## Values of band gaps across crystals that contain gallium

Below are calculated band gaps for 11 crystals that contain gallium. The method throughout is RPBE, and the code is GPAW 26.7.0. The atomic positions and cell shapes used here were obtained earlier with PBEsol. Unlike the other columns, the mean atomic mass is simply worked out from the formula.

| crystal | structure | mean atomic mass (u) | band gap (eV) |
|---|---|---|---|
| Ga3InSb2As2 | Pm | 90 | 0.000 |
| GaInTe5 | I-4 | 118 | 0.913 |
| Al2GaInO6 | R3 | 33 | 3.229 |
| Ga3InP4 | P-4m2 | 56 | 1.548 |
| Ti2GaC | P6_3/mmc | 44 | 0.000 |
| GaInSb2 | P-4m2 | 107 | 0.000 |
| NaGaO2 | R-3m | 31 | 3.458 |
| ScGaO3 | P6_3/mmc | 33 | 3.002 |
| NbCr2Ga | Ama2 | 67 | 0.000 |
| Zn2AlGa3O8 | R-3m | 35 | 2.992 |
| Y2ScAlGa4N8 | P3m1 | 40 | 1.966 |

There is a rough trend in the table: a higher mean atomic mass mostly comes with a smaller band gap. Take GaInTe5 (mean atomic mass 118 u, band gap 0.913 eV) and Ti2GaC (mean atomic mass 44 u, band gap 0.000 eV). The first has the higher mean atomic mass, but its band gap is larger, which goes against the trend. Split the table in two: the 4 crystals that contain oxygen average 3.170 eV in band gap, and the rest average 0.632 eV.